The table lists mean nearest-neighbour distance and density for 9 crystals that contain molybdenum. All values were calculated with vdW-DF3-opt1 in Quantum ESPRESSO 7.5.

```
crystal	mean nearest-neighbour distance (Å)	density (g/cm³)
Ta5Mo3 (P4/mmm)	2.757	14.83
InMo3 (P4/mmm)	2.742	9.92
Nb5Mo3 (P4/mmm)	2.762	9.36
MoGe2 (P6_222)	2.643	8.89
Mo3SiGe5 (C2)	2.615	8.49
MoSiGe (P3_212)	2.605	7.64
Mo3Si4Ge2 (C2)	2.577	7.19
MoSi2 (P6_222)	2.566	6.24
MoP2 (Cmc2_1)	2.278	5.95
```

Mean nearest-neighbour distance and density tend to rise together. A larger mean nearest-neighbour distance usually comes with a higher density. Nb5Mo3 and Ta5Mo3 go against this. Nb5Mo3 has the larger mean nearest-neighbour distance (2.762 Å against 2.757 Å), yet its density is lower: 9.36 g/cm³ against 14.83 g/cm³. Of the crystals listed, 4 contain silicon. For them the density averages 7.39 g/cm³. The remaining crystals average 9.79 g/cm³. With mean nearest-neighbour distance values of 2.757 Å and 2.742 Å, Ta5Mo3 and InMo3 are almost alike. In density they are not: 14.83 g/cm³ against 9.92 g/cm³.